## Results for films that contain oxygen: ionisation energy, mean nearest-neighbour distance and electron affinity

The table lists the ionisation energy, mean nearest-neighbour distance and electron affinity of 10 films that contain oxygen, which I calculated with r2SCAN in VASP.

```
crystal       crystal structure    film  ionisation energy (eV)  mean nearest-neighbour distance (Å)  electron affinity (eV)
SiO2(0001)               P3_221   9.1 Å                    8.70                               1.5843                    4.29
SrSO3(010)               P2_1/m  10.5 Å                    6.02                               1.7290                    1.49
TiO2(001)                P2_1/c   5.0 Å                    7.81                               1.8179                    4.63
Cu2O(111)                 Pn-3m  12.1 Å                    4.79                               1.8392                    4.13
AgReO4(001)              I4_1/a   5.7 Å                    7.32                               1.8609                    5.09
HfO2(001)              P4_2/mnm   9.6 Å                    6.24                               1.9669                    1.72
ZrTiO4(001)                P2_1  15.4 Å                    4.38                               1.9769                    1.37
ZrO2(100)                Pca2_1   5.3 Å                    7.62                               2.0118                    3.42
ScInO3(0001)                R-3  19.1 Å                    6.38                               2.0728                    2.88
RbO(100)                   Immm   4.2 Å                    1.98                               2.0898                    0.54
```

At the top of the range in ionisation energy is SiO2(0001) with 8.70 eV, at the bottom RbO(100) with 1.98 eV. Most crystals with a larger electron affinity also have a higher ionisation energy. An exception to this tendency: Cu2O(111) has an electron affinity of 4.13 eV, above the 1.72 eV of HfO2(001), but its ionisation energy (4.79 eV) is lower than that of HfO2(001) (6.24 eV).